### Distance to the site's neighbours and maximum gap near the Fermi level across point defects in crystals that contain bismuth

For each of 12 point defects in crystals that contain bismuth, we calculated the distance to the site's neighbours and maximum gap near the Fermi level with PBEsol, using VASP.

| crystal | crystal structure | defect | mean distance to neighbours (Å) | max. gap near the Fermi level (eV) |
|---|---|---|---|---|
| Li2BiAsO6 | R3 | P-doped, cell of 40 atoms | 1.7399 | 1.99 |
| Si3Bi2O9 | P6_3/m | Hf-doped, cell of 28 atoms | 2.0471 | 2.28 |
| Ba2TaBiO6 | R-3 | Zr-doped, cell of 40 atoms | 2.0838 | 2.20 |
| LaSc2BiO6 | R3 | 12.5% Zr | 2.0929 | 1.91 |
| Bi2SO2 | I4/mmm | N-doped, cell of 25 atoms | 2.2352 | 0.87 |
| BiVO4 | I4_1/a | As-doped, cell of 24 atoms | 2.4850 | 1.98 |
| ZrCoBi | half-Heusler | Sb-doped, cell of 24 atoms | 2.6110 | 0.99 |
| MgTiBi2S6 | R3 | Cd-doped, cell of 30 atoms | 2.7132 | 0.79 |
| Bi3SbTe4Se2 | Cm | 12.5% As | 2.8479 | 0.22 |
| CaMg2Bi2 | P-3m1 | Sb-doped, cell of 30 atoms | 3.0385 | 0.60 |
| GeSnBi4Se8 | – | 25% Pb, sheet | 3.0401 | 0.29 |
| Bi2Te3 | – | 7.14% Zn, sheet | 3.2504 | 0.99 |

The largest distance to the site's neighbours in the table, 3.2504 Å, is found for Bi2Te3 with 7.14% Zn. At the other end, P-doped Li2BiAsO6 has the smallest distance to the site's neighbours, 1.7399 Å. There is a general trend for the maximum gap near the Fermi level to fall as the distance to the site's neighbours rises, although it does not hold for every crystal. Bi2Te3 with 7.14% Zn goes against the trend when set beside Bi3SbTe4Se2 with 12.5% As. Its distance to the site's neighbours is larger, 3.2504 Å against 2.8479 Å, while its maximum gap near the Fermi level is larger, 0.99 eV against 0.22 eV. Averaged over the 6 crystals that contain oxygen, the distance to the site's neighbours is 2.1140 Å. For the remaining crystals the mean is 2.9169 Å.